### Table of mean nearest-neighbour distance and density for crystals of space group P4/mmm

Here we compare 11 crystals of space group P4/mmm. We calculate their mean nearest-neighbour distance and density with MACE-MPA-0, using MACE 0.3.16. Unlike the other columns, the mean atomic mass is not a calculated result but follows from the formula.

| crystal | mean nearest-neighbour distance (Å) | density (g/cm³) | mean atomic mass (u) |
|---|---|---|---|
| CdPt5As | 2.6202 | 16.6 | 166 |
| W5Mo3 | 2.7417 | 15.8 | 151 |
| ScAlIn2O6 | 2.0686 | 5.5 | 40 |
| SrZrTi2O6 | 2.0866 | 5.2 | 37 |
| TaCo6W | 2.5383 | 12.5 | 90 |
| InAgO | 2.3080 | 7.6 | 80 |
| AlIn | 3.1310 | 5.4 | 71 |
| Ba4ZrHf2TiO12 | 2.2336 | 7.1 | 62 |
| ZnFe2Co4Si | 2.4395 | 8.0 | 55 |
| SrPbO2 | 2.5962 | 7.5 | 82 |
| BaMgCd2O4 | 2.3028 | 6.0 | 56 |

The mean nearest-neighbour distance ranges from 2.0686 Å for ScAlIn2O6 to 3.1310 Å for AlIn. Where the mean nearest-neighbour distance is larger, the mean atomic mass tends to be higher too. Compare AlIn and TaCo6W. The mean nearest-neighbour distance of AlIn is larger, 3.1310 Å against 2.5383 Å, but its mean atomic mass is lower: 71 u against 90 u. For CdPt5As and SrPbO2, the mean nearest-neighbour distance is almost equal at 2.6202 Å and 2.5962 Å, whereas the mean atomic mass comes to 166 u and 82 u.

We cannot tell from such calculations whether every crystal here can be made. A few of them exist only on paper.